**Data on formation energy and volume per atom for crystals that contain lead**

We report the calculated formation energy and volume per atom of 8 crystals that contain lead. All values come from MACE-MPA-0 runs in MACE.

| crystal | formation energy (eV/atom) | volume per atom (Å³) |
|---|---|---|
| Sn4Pb6Te6Se3S (C2) | -0.417 | 32.13 |
| CdPb2Se3 (P-3m1) | -0.539 | 27.77 |
| CaGeSnPb5O2 (Amm2) | -0.583 | 25.40 |
| ScTaPb2Se6 (Fm-3m) | -0.617 | 26.83 |
| ThPbI6 (P-31c) | -1.179 | 48.09 |
| Sr2CaPbO (P4/mmm) | -1.537 | 26.53 |
| SiGePbO6 (P2) | -1.724 | 17.77 |
| ZrSnPb2O6 (Pmm2) | -2.053 | 14.73 |

Sn4Pb6Te6Se3S has the highest formation energy in the table at -0.417 eV/atom, while ZrSnPb2O6 has the lowest at -2.053 eV/atom. Crystals with a higher formation energy tend to have a larger volume per atom as well. The trend does not hold for CdPb2Se3 and ThPbI6. Although the formation energy of CdPb2Se3 is higher (-0.539 eV/atom versus -1.179 eV/atom), its volume per atom, 27.77 Å³, is smaller than that of ThPbI6, 48.09 Å³. Crystals that contain selenium, 3 in number, average -0.524 eV/atom in formation energy, while the rest average -1.415 eV/atom.